Point defects in crystals that contain oxygen: distance to the site's neighbours and change in volume per atom

The table lists the distance to the site's neighbours and change in volume per atom of 17 point defects in crystals that contain oxygen, as calculated with CHGNet 0.3.0 in the chgnet package.

```
crystal    crystal structure                      defect  mean distance to neighbours (Å)  change in volume (%)
NbInO4                  P2/c  Zn-doped, cell of 24 atoms                             2.18                 -1.60
NaMnO2                  P2/c  Co-doped, cell of 32 atoms                             1.93                 -0.68
GeNi2O4               spinel  Al-doped, cell of 28 atoms                             1.95                 -0.56
CrAuO2                  R-3m                    14.3% Zn                             1.97                 -0.40
InFeO3                   R32  Co-doped, cell of 40 atoms                             2.13                 -0.13
ZrHf3O8                 Pmm2                     6.25% N                             2.11                  0.15
SiGeO4                    C2                     12.5% N                             1.71                  0.25
Sr3Ti2O7              I4/mmm                     3.57% N                             1.92                  0.26
Ni2SiO4               spinel                     12.5% C                             1.92                  0.54
ScAlO3                   R3c  Ge-doped, cell of 40 atoms                             1.95                  0.60
CdTiO3                   R-3                     16.7% N                             1.95                  0.63
TaNbO5                  Immm  Zr-doped, cell of 28 atoms                             2.10                  1.53
VO2                 P4_2/mnm                     12.5% W                             1.95                  3.47
Al2GaInO6                 R3  Pb-doped, cell of 40 atoms                             2.33                  4.03
NaMgBO3                 C2/c                    16.7% Ge                             1.76                  4.23
Ga2PbO4                 Ama2                    12.5% Br                             2.80                 16.24
MnIn2FeO6              P-6m2                    16.7% Cl                             2.85                 19.59
```

The change in volume per atom ranges from -1.60 % for Zn-doped NbInO4 to 19.59 % for MnIn2FeO6 with 16.7% Cl. No systematic connection is found between the change in volume per atom and the distance to the site's neighbours of the crystals listed.